The table below lists the minimum direct gap and ionisation energy of 9 single layers, all calculated with optB88-vdW in CP2K 2026.2.

```
crystal  minimum direct gap (eV)  ionisation energy (eV)
CdH2O2                     2.537                     4.7
WSe2                       1.519                     5.3
CdI2                       2.803                     6.5
PbI2                       2.956                     6.7
ZrHf2S6                    1.753                     6.8
BiSbBr6                    2.706                     7.3
PbBr2                      3.320                     7.5
ZrO2                       4.734                     8.1
PbO2                       1.509                     8.6
```

Across the table, the minimum direct gap ranges from 1.509 eV for PbO2 to 4.734 eV for ZrO2. Within this table, the ionisation energy and the minimum direct gap show no clear relation to each other.